Listed here are 14 crystals of space group P3m1 together with their shear modulus, mean nearest-neighbour distance and elastic constant C44, which were obtained from EAM calculations in LAMMPS.

```
crystal	shear modulus (GPa)	mean nearest-neighbour distance (Å)	C44 (GPa)
Ti2AlCu	30	2.758	25.29
Co3NiCu8Ag4	32	2.569	28.25
Ti2Cu3Ag	33	2.675	33.77
Ni3CuAg2	33	2.594	28.71
NiAg	37	2.601	33.98
Co3CuAg2	42	2.584	35.40
FeCoPd	53	2.548	47.03
Fe2Co5Pd3	54	2.534	51.54
Fe2Co5Pt3	55	2.525	59.76
Fe2Co5Ni3	60	2.503	53.13
Co9Cu5	62	2.508	52.63
Co10NiCu	67	2.501	61.23
Co5Ni2Cu	68	2.502	58.34
Co3Ni4Cu	70	2.498	55.89
```

Crystals with a higher shear modulus tend to have a smaller mean nearest-neighbour distance. One deviation concerns NiAg and Co3NiCu8Ag4, where the shear modulus is higher for NiAg (37 GPa, compared with 32 GPa for Co3NiCu8Ag4) but the mean nearest-neighbour distance of NiAg (2.601 Å) is larger than that of Co3NiCu8Ag4 (2.569 Å).